**Results for iron-doped crystals: gap between filled and empty levels and maximum atomic spin moment**

This entry records the gap between filled and empty levels and maximum atomic spin moment of 7 iron-doped crystals. The values came from r2SCAN+rVV10 calculations run in the unnamed plane-wave code. Before these runs, the structures had been relaxed using r2SCAN.

<table>
<tr><th>crystal</th><th>crystal structure</th><th>defect</th><th>gap between filled and empty levels (eV)</th><th>max. spin moment of an atom (μB)</th></tr>
<tr><td>SrSnO3</td><td>Imma</td><td>Fe-doped, cell of 30 atoms</td><td>0.0</td><td>3.425</td></tr>
<tr><td>In2S3</td><td>R-3c</td><td>Fe-doped, cell of 40 atoms</td><td>1.0</td><td>3.865</td></tr>
<tr><td>CoCu2SnS4</td><td>I-42m</td><td>Fe-doped, cell of 32 atoms</td><td>0.2</td><td>3.197</td></tr>
<tr><td>CuPN2</td><td>I-42d</td><td>Fe-doped, cell of 32 atoms</td><td>0.6</td><td>2.564</td></tr>
<tr><td>MnF2</td><td>P4_2/mnm</td><td>Fe-doped, cell of 24 atoms</td><td>1.3</td><td>4.212</td></tr>
<tr><td>Ga2O3</td><td>C2/m</td><td>Fe-doped, cell of 40 atoms</td><td>2.1</td><td>4.047</td></tr>
<tr><td>GaInP2</td><td>Pmn2_1</td><td>Fe-doped, cell of 32 atoms</td><td>0.5</td><td>3.470</td></tr>
</table>

In most cases, a crystal with a larger maximum atomic spin moment also showed a larger gap between filled and empty levels. Against this tendency, the gap between filled and empty levels of Fe-doped SrSnO3 (0.0 eV) was smaller than that of Fe-doped CuPN2 (0.6 eV), even though Fe-doped SrSnO3 had the larger maximum atomic spin moment (3.425 μB against 2.564 μB). Fe-doped Ga2O3 came out with the largest gap between filled and empty levels (2.1 eV), while Fe-doped SrSnO3 had the smallest gap between filled and empty levels (0.0 eV).